The table below lists the work function and density of states near the Fermi level of 8 films with (0001) faces, as I calculated them with RPBE in PySCF 2.15.1. Before the calculations, the crystal structures had been relaxed with PBEsol.

| crystal | crystal structure | film | work function (eV) | DOS within 0.2 eV of the Fermi level (states/eV per atom) |
|---|---|---|---|---|
| FeCo(0001) | – | 8 Å, Fe at the surface | 4.170 | 1.06 |
| Co(0001) | – | 8 Å, Co at the surface | 4.337 | 0.70 |
| Cu(0001) | P6_3/mmc | 10.3 Å | 4.736 | 0.33 |
| Rh(0001) | – | 9 Å, Rh at the surface | 5.171 | 1.93 |
| CoCu(0001) | – | 8 Å, Cu at the surface | 4.700 | 0.50 |
| CoPd(0001) | – | 8 Å, Pd at the surface | 4.729 | 1.00 |
| RhIr(0001) | – | 9 Å, Ir at the surface | 2.538 | 1.53 |
| Ag(0001) | hcp | 14.1 Å | 4.285 | 0.28 |

Sorting the crystals by density of states near the Fermi level does not bring their work function into any recognisable order. In this table the highest density of states near the Fermi level belongs to Rh(0001), with 1.93 states/eV per atom, and the lowest density of states near the Fermi level to Ag(0001), with 0.28 states/eV per atom.